Each row of the table below is one of 9 crystals of space group P4/mmm. The columns give the density, volume per atom, formation energy and maximum zone-centre phonon frequency without LO shift, which we calculated with PBE in the unnamed plane-wave code.

```
crystal      density (g/cm³)  volume per atom (Å³)  formation energy (eV/atom)  max. phonon at Γ, no LO shift (cm⁻¹)
Rb2SnPbI6              4.106                50.889                     -1.0341                                 110.1
MgZn3Bi2S              5.949                26.736                      0.1115                                 253.9
Na4Cd2CS2              3.402                21.309                     -0.0768                                 305.1
Mg6Zn2CN               3.048                16.486                     -0.0707                                 583.9
Sr2LaNbO6              5.085                16.429                     -2.6809                                 759.9
TaPb2BiO6              9.509                15.722                     -1.4775                                 705.4
Ba2NaTa3O10            6.686                15.529                     -2.8340                                 913.3
Ca2NbBiO6              5.232                15.173                     -2.0875                                 722.6
HfTiGe2O6              6.040                12.855                     -2.0158                                 787.7
```

As a rule, a larger volume per atom went along with a lower maximum zone-centre phonon frequency without LO shift in this table. The rule was a tendency, and it had exceptions. The trend did not hold for every pair. Sr2LaNbO6 had the larger volume per atom (16.429 Å³ against 15.722 Å³), yet its maximum zone-centre phonon frequency without LO shift (759.9 cm⁻¹) was higher than that of TaPb2BiO6 (705.4 cm⁻¹).